# Crystals with the rock-salt structure: calculated density and lattice parameter a

For 8 crystals with the rock-salt structure I computed density and lattice parameter a at the PBE+D4 level in VASP. The table gives the values. The mean atomic mass is given by the formula and was not part of the calculations.

| crystal | density (g/cm³) | mean atomic mass (u) | a (Å) |
|---|---|---|---|
| AlCl | 1.9 | 31.22 | 6.059 |
| GaN | 7.4 | 41.87 | 4.225 |
| ZrB | 5.9 | 51.02 | 4.873 |
| ZrN | 7.3 | 52.62 | 4.569 |
| EuS | 6.4 | 92.01 | 5.763 |
| HfC | 12.8 | 95.25 | 4.624 |
| CdSe | 7.0 | 95.69 | 5.667 |
| SnSe | 6.2 | 98.84 | 5.971 |

The density and the lattice parameter a tend to move in opposite directions: a higher density usually comes with a smaller lattice parameter a. This does not hold for EuS and ZrB. Although EuS has the higher density (6.4 g/cm³ against 5.9 g/cm³), its lattice parameter a of 5.763 Å is larger than that of ZrB, 4.873 Å.